The defect formation energy and gap between filled and empty levels of nitrogen interstitials

In the table I have put together the defect formation energy and gap between filled and empty levels of 9 nitrogen interstitials. I calculated every value myself in the unnamed code at the r2SCAN level.

```
crystal     crystal structure                            defect  defect formation energy (eV)  gap between filled and empty levels (eV)
Sc3Al2InN6               P4mm  N interstitial, cell of 49 atoms                           6.3                                     0.000
YSc3AlN5                  R3m  N interstitial, cell of 31 atoms                           2.8                                     0.000
Co2SiGe                  P2_1  N interstitial, cell of 33 atoms                           2.4                                     0.000
RuAs2                    Pnnm  N interstitial, cell of 25 atoms                           3.1                                     0.000
ScAlN2                 P4/mmm  N interstitial, cell of 33 atoms                           1.6                                     0.065
Ba2ZnAsN               P2_1/m  N interstitial, cell of 31 atoms                           0.7                                     0.625
ScGa5N6                    R3  N interstitial, cell of 25 atoms                           3.3                                     0.714
Sc2GaIn2N5                 Cm  N interstitial, cell of 31 atoms                           2.9                                     0.765
Si2Ge3SnN8                 Pm  N interstitial, cell of 29 atoms                           4.4                                     1.401
```

Comparing the gap between filled and empty levels with the defect formation energy, I did not see a consistent pattern in these crystals.